Calculated elastic constant C33, birefringence, elastic constant C12 and elastic constant C11 of crystals of space group P-3m1

Below are calculated values of the elastic constant C33, birefringence, elastic constant C12 and elastic constant C11 for 8 crystals of space group P-3m1. The method is PBEsol, and the program is VASP.

<table>
<tr><th>crystal</th><th>C33 (GPa)</th><th>birefringence, extraordinary less ordinary index</th><th>C12 (GPa)</th><th>C11 (GPa)</th></tr>
<tr><td>Sc2InN3</td><td>385</td><td>−0.06</td><td>113</td><td>400.5</td></tr>
<tr><td>Sr3ZrTi2O9</td><td>292</td><td>0.00</td><td>106</td><td>312.2</td></tr>
<tr><td>ScAl2InO6</td><td>315</td><td>−0.07</td><td>150</td><td>311.6</td></tr>
<tr><td>Rb2BaMgP2O8</td><td>154</td><td>0.00</td><td>72</td><td>157.2</td></tr>
<tr><td>Ca2MgS3</td><td>119</td><td>0.01</td><td>39</td><td>119.1</td></tr>
<tr><td>La2S3</td><td>56</td><td>−0.02</td><td>65</td><td>104.0</td></tr>
<tr><td>BaNa2S2</td><td>57</td><td>−0.06</td><td>23</td><td>64.4</td></tr>
<tr><td>K2BaS2</td><td>34</td><td>−0.07</td><td>21</td><td>49.0</td></tr>
</table>

No clear link between the birefringence and the elastic constant C11 can be seen here.